In this section I turn to 14 crystals that contain bromine. Their effective electron mass and minimum direct gap, as listed below, come from calculations with r2SCAN that I carried out in VASP.

| crystal | electron mass (mₑ) | minimum direct gap (eV) |
|---|---|---|
| RbCdBr3 (cubic perovskite) | 0.19 | 1.9 |
| Ag3SBr (R32) | 0.21 | 1.4 |
| KPbBr3 (cubic perovskite) | 0.22 | 2.0 |
| Rb2SnI4BrCl (I4mm) | 0.31 | 0.8 |
| CsCu2Br3 (Cmcm) | 0.35 | 1.9 |
| Cs3MgBr5 (I4/mcm) | 0.36 | 4.6 |
| Na2TeBr6 (Fm-3m) | 0.37 | 2.3 |
| Rb2TeBr6 (Fm-3m) | 0.41 | 2.4 |
| Na3LiBr4 (P-43m) | 0.41 | 5.0 |
| ZnH8Br2N4 (C2/m) | 0.59 | 5.1 |
| TlPbBr3 (cubic perovskite) | 0.61 | 2.0 |
| TlPbBr3 (R-3c) | 0.66 | 2.7 |
| BaMgBr2F2 (Cm) | 0.91 | 4.7 |
| Te6Br2O11 (Cmcm) | 0.92 | 3.0 |

No crystal in the table exceeds ZnH8Br2N4 in minimum direct gap (5.1 eV), and none falls below Rb2SnI4BrCl (0.8 eV). A larger effective electron mass goes, in most cases, with a larger minimum direct gap.

I note an exception in TlPbBr3 (cubic perovskite) and Cs3MgBr5. Although TlPbBr3 (cubic perovskite) has a larger effective electron mass (0.61 mₑ) than Cs3MgBr5 (0.36 mₑ), its minimum direct gap of 2.0 eV is smaller than the 4.6 eV found for Cs3MgBr5. A further exception concerns Te6Br2O11 and ZnH8Br2N4: Te6Br2O11 has the larger effective electron mass (0.92 mₑ against 0.59 mₑ), yet its minimum direct gap of 3.0 eV is smaller than the 5.1 eV of ZnH8Br2N4. I have separated the 3 crystals that contain rubidium from the rest. Their mean minimum direct gap is 1.7 eV, against 3.2 eV for the others.